Table of work function, mean nearest-neighbour distance and density of states near the Fermi level for films that contain germanium

This table contains work function, mean nearest-neighbour distance and density of states near the Fermi level of 7 films that contain germanium, computed at the PBEsol level with the unnamed code.

```
crystal              crystal structure                     film  work function (eV)  mean nearest-neighbour distance (Å)  DOS within 0.2 eV of the Fermi level (states/eV per atom)
Sr5Zn2Al3Ge5(11-20)                  –  11 Å, Zn at the surface               3.312                                2.695                                                       0.45
HfFeGe(10-10)                    P-62m                    5.6 Å               3.859                                2.508                                                       0.74
NiPdSiGe(010)                   Pmc2_1                    5.9 Å               4.332                                2.338                                                       0.50
NiPdGe2(010)                    Pmc2_1                   12.0 Å               4.369                                2.396                                                       0.47
Cu2GeTe3(010)                        –  13 Å, Te at the surface               4.597                                2.509                                                       0.18
Si2GeSnC2(100)                    Imm2                    7.8 Å               4.622                                2.009                                                       0.16
Ni8PtSi2Ge(010)                      –  10 Å, Pt at the surface               4.996                                2.308                                                       0.74
```

The mean nearest-neighbour distance is largest for Sr5Zn2Al3Ge5(11-20) and smallest for Si2GeSnC2(100), with values of 2.695 Å and 2.009 Å respectively. In general, the mean nearest-neighbour distance is smaller where the work function is larger. One exception is given by Cu2GeTe3(010) and NiPdSiGe(010), with values of work function of 4.597 eV and 4.332 eV and values of mean nearest-neighbour distance of 2.509 Å and 2.338 Å. Here the crystal with the larger work function, Cu2GeTe3(010), has the larger mean nearest-neighbour distance.